# Table of minimum direct gap and surface energy for films with (11-20) faces that contain carbon

We consider 6 films with (11-20) faces that contain carbon. Their minimum direct gap and surface energy were computed in Quantum ESPRESSO at the PBE level and are listed below.

| crystal | crystal structure | film | minimum direct gap (eV) | surface energy (J/m²) |
|---|---|---|---|---|
| ZrSiC2(11-20) | R3m | 8.3 Å | 0.83 | 1.264 |
| SrHfCO(11-20) | R3m | 3.4 Å | 0.73 | 1.026 |
| Al2CS(11-20) | P3m1 | 3.5 Å | 2.17 | 0.894 |
| In2CO(11-20) | R3m | 3.7 Å | 1.10 | 0.737 |
| In2CS(11-20) | R3m | 7.7 Å | 0.67 | 0.733 |
| Sc2SeC(11-20) | R3m | 7.6 Å | 1.02 | 0.666 |

For these crystals, the minimum direct gap and the surface energy appear to be unrelated. The minimum direct gap reaches its maximum for Al2CS(11-20) and its minimum for In2CS(11-20). The two values are 2.17 eV and 0.67 eV.